Computed data for crystals of space group P-4m2: mean nearest-neighbour distance and formation energy

For 10 crystals of space group P-4m2, the table gives the mean nearest-neighbour distance and formation energy as calculated with PBEsol in Quantum ESPRESSO. The mean atomic mass is not computed but derived from the chemical formula.

| crystal | mean nearest-neighbour distance (Å) | formation energy (eV/atom) | mean atomic mass (u) |
|---|---|---|---|
| Cu7Ag2Pd3 | 2.5972 | -0.048 | 82 |
| Ni3Pt3As2 | 2.5650 | -0.050 | 114 |
| GaAlSb2 | 2.6516 | -0.119 | 85 |
| Cu2SO | 2.0347 | -0.353 | 44 |
| Al3InP4 | 2.3916 | -0.476 | 40 |
| CuInS2 | 2.3317 | -0.518 | 61 |
| AlAgSe2 | 2.4640 | -0.536 | 73 |
| Zr2ZnCuSi4 | 2.5673 | -0.604 | 53 |
| La2FeCoSi2 | 2.5375 | -0.680 | 75 |
| ScSbO4 | 2.0383 | -2.204 | 38 |

- Where the mean atomic mass is higher, the mean nearest-neighbour distance is mostly larger as well.
- Ni3Pt3As2 runs against this tendency: its mean atomic mass is higher than that of Cu7Ag2Pd3 (114 u vs. 82 u), but its mean nearest-neighbour distance is smaller (2.5650 Å vs. 2.5972 Å).
- The mean nearest-neighbour distance ranges from 2.0347 Å for Cu2SO to 2.6516 Å for GaAlSb2.